Values: effective electron mass, mean nearest-neighbour distance and lattice parameter c of 7 crystals of space group P31m that contain tellurium, obtained from r2SCAN calculations run in the unnamed code.

```
crystal	electron mass (mₑ)	mean nearest-neighbour distance (Å)	c (Å)
Cd6Te3SeS2	0.108	2.6394	7.247
Mg3Zn2CdTe6	0.144	2.7144	7.381
Mg3ZnCd2Te6	0.144	2.7428	7.442
MgZn5Te3S3	0.176	2.4390	6.765
LiAl3Ag2Te6	0.270	2.7618	7.505
Li2Al3AgTe6	0.317	2.7665	7.475
Be5CdTe6	0.734	2.4775	6.742
```

The mean nearest-neighbour distance is largest for Li2Al3AgTe6, at 2.7665 Å, and smallest for MgZn5Te3S3, at 2.4390 Å. Broadly, lattice parameter c and mean nearest-neighbour distance rise together, so a larger lattice parameter c usually means a larger mean nearest-neighbour distance. The trend fails for MgZn5Te3S3 against Be5CdTe6. With the larger lattice parameter c (6.765 Å against 6.742 Å), MgZn5Te3S3 has the smaller mean nearest-neighbour distance (2.4390 Å against 2.4775 Å).

These calculations do not show whether all of these crystals can be made. Some exist only on paper.